The table lists 9 films that contain hafnium with their work function and density of states near the Fermi level. We calculate all values with LDA in GPAW 26.7.0. We take the structures as relaxed with PBEsol.

| crystal | crystal structure | film | work function (eV) | DOS within 0.2 eV of the Fermi level (states/eV per atom) |
|---|---|---|---|---|
| Hf2AsP(11-20) | P6_3/mmc | 3.7 Å | 4.869 | 0.49 |
| HfRu(110) | CsCl type | 13.6 Å | 4.540 | 0.54 |
| HfC(001) | rock salt | 11.5 Å | 4.492 | 0.15 |
| Hf5Ge3Pb2Te5(100) | – | 10 Å, Pb at the surface | 4.468 | 0.36 |
| ZrHfIn2(010) | P2_1/m | 6.1 Å | 4.453 | 0.98 |
| Hf4CdPt(100) | C2/m | 11.3 Å | 4.344 | 1.28 |
| Hf2Au(001) | I4/mmm | 5.8 Å | 4.204 | 1.96 |
| HfTaC2(110) | P4/mmm | 6.8 Å | 3.660 | 0.28 |
| HfTi3N4(010) | C2/m | 6.1 Å | 3.627 | 0.47 |

In this table the density of states near the Fermi level and the work function show no clear relation. The density of states near the Fermi level of Hf2Au(001) is 1.96 states/eV per atom. This is the highest value here. The lowest value belongs to HfC(001), at 0.15 states/eV per atom.